This table holds bulk modulus, elastic constant C11 and elastic constant C44 of 11 crystals that contain vanadium, all worked out by calculation in the chgnet package with CHGNet 0.3.0.

```
crystal,structure,bulk modulus (GPa),C11 (GPa),C44 (GPa)
TaVO4,I-4m2,140.20,297.10,24
VIr3O6,R3,183.43,284.84,66
VMn,CsCl type,192.57,242.69,30
VPbNO2,P4/mmm,163.25,229.35,72
MgVO3,cubic perovskite,182.94,227.71,54
VRu,CsCl type,186.42,217.64,18
Sr2VGaO6,Fm-3m,138.96,198.44,79
ZrV,CsCl type,140.78,175.22,24
Li2NbVO6,R3,78.71,143.74,38
CsK2ScV2O8,P-3m1,44.28,94.35,20
Cs3ScV2O8,P-3m1,39.07,92.49,11
```

Crystals with a higher elastic constant C11 mostly have a higher bulk modulus as well. Not every pair follows the tendency. TaVO4 has a higher elastic constant C11 than VRu (297.10 GPa and 217.64 GPa), but its bulk modulus is lower (140.20 GPa and 186.42 GPa). The elastic constant C11 ranges from 92.49 GPa for Cs3ScV2O8 to 297.10 GPa for TaVO4.